### Results for crystals that contain cadmium: longitudinal speed of sound, band gap, transverse speed of sound and Young's modulus

We calculate the longitudinal speed of sound, band gap, transverse speed of sound and Young's modulus of 14 crystals that contain cadmium with PBEsol, using the unnamed code, and collect the results in the table below.

\begin{tabular}{lrrrr}
\hline
crystal & longitudinal speed of sound (km/s) & band gap (eV) & transverse speed of sound (km/s) & Young's modulus (GPa) \\
\hline
Al4CdAs4Te (R3m) & 4.932 & 0.714 & 2.674 & 80.44 \\
Cd2SeS (Cm) & 3.834 & 0.791 & 1.744 & 44.07 \\
ZnCdSn2O4 (P4/mmm) & 4.877 & 0.000 & 2.199 & 97.22 \\
MgCdO2 (R-3m) & 6.209 & 1.403 & 3.345 & 182.18 \\
Mg2Cd3Te5 (I-4m2) & 3.349 & 1.254 & 1.607 & 35.05 \\
MgZn2CdTe4 (Pm) & 3.516 & 1.009 & 1.772 & 43.83 \\
CdAu5 (F-43m) & 3.220 & 0.000 & 1.217 & 68.34 \\
Cd3HgTe2Se2 (P3m1) & 3.178 & 0.000 & 1.474 & 37.49 \\
ZnCd3Se4 (P-43m) & 3.749 & 0.622 & 1.788 & 48.56 \\
SrCaCd4As4 (C2/m) & 3.990 & 0.211 & 2.270 & 78.08 \\
MgCdO2 (P3m1) & 5.390 & 0.772 & 2.393 & 79.15 \\
ScCdGe (P6\_3mc) & 4.280 & 0.000 & 2.128 & 80.53 \\
Ti3CdN (Pm-3m) & 6.745 & 0.000 & 3.743 & 226.98 \\
CdAu2SnTe4 (I-42m) & 3.083 & 0.000 & 1.390 & 38.48 \\
\hline
\end{tabular}

For these crystals, knowing the transverse speed of sound tells us little about the band gap. Averaging over the 4 crystals that contain magnesium, we obtain a band gap of 1.109 eV. The remaining crystals average 0.234 eV.